Maximum atomic spin moment and maximum atomic orbital moment in a set of point defects in crystals that contain zinc

The maximum atomic spin moment and maximum atomic orbital moment tabulated here were calculated for 9 point defects in crystals that contain zinc. The calculations used PBEsol+SOC and were run in VASP 6.6.1. Note on method: the structures were relaxed with r2SCAN ahead of, and independently of, the calculations reported here.

| crystal | crystal structure | defect | max. spin moment of an atom (μB) | max. orbital moment of an atom (μB) |
|---|---|---|---|---|
| ZnO | zinc blende | Co-doped, cell of 32 atoms | 2.50 | 0.17 |
| ZnAg2I4 | Pmn2_1 | Fe-doped, cell of 28 atoms | 3.27 | 0.14 |
| Cu2ZnSnS4 | I-4 | Co-doped, cell of 32 atoms | 2.04 | 0.13 |
| ZnS | R3m | 5% Sb | 0.22 | 0.12 |
| ZnSiN2 | I-42d | Cu-doped, cell of 40 atoms | 0.46 | 0.10 |
| TiZnO3 | R-3 | Ag-doped, cell of 40 atoms | 0.40 | 0.08 |
| Y2ZnNiO6 | R-3 | Al-doped, cell of 40 atoms | 0.24 | 0.02 |
| Zn2GaNO2 | Cmc2_1 | Cd-doped, cell of 36 atoms | 0.22 | 0.01 |
| Zn3MoN4 | Pmn2_1 | C-doped, cell of 32 atoms | 0.20 | 0.00 |

- As a rule, though not without exceptions, the crystals with a larger maximum atomic orbital moment are also those with a larger maximum atomic spin moment.
- ZnS with 5% Sb and Ag-doped TiZnO3 illustrate an exception: the maximum atomic orbital moment of ZnS with 5% Sb (0.12 μB) is larger than that of Ag-doped TiZnO3 (0.08 μB), but the maximum atomic spin moment of ZnS with 5% Sb (0.22 μB) is smaller than that of Ag-doped TiZnO3 (0.40 μB).
- In terms of maximum atomic orbital moment, Co-doped ZnO (0.17 μB) and C-doped Zn3MoN4 (0.00 μB) mark the two ends of the range.
- The 3 crystals that contain nitrogen have a mean maximum atomic orbital moment of 0.04 μB, against 0.11 μB for the rest.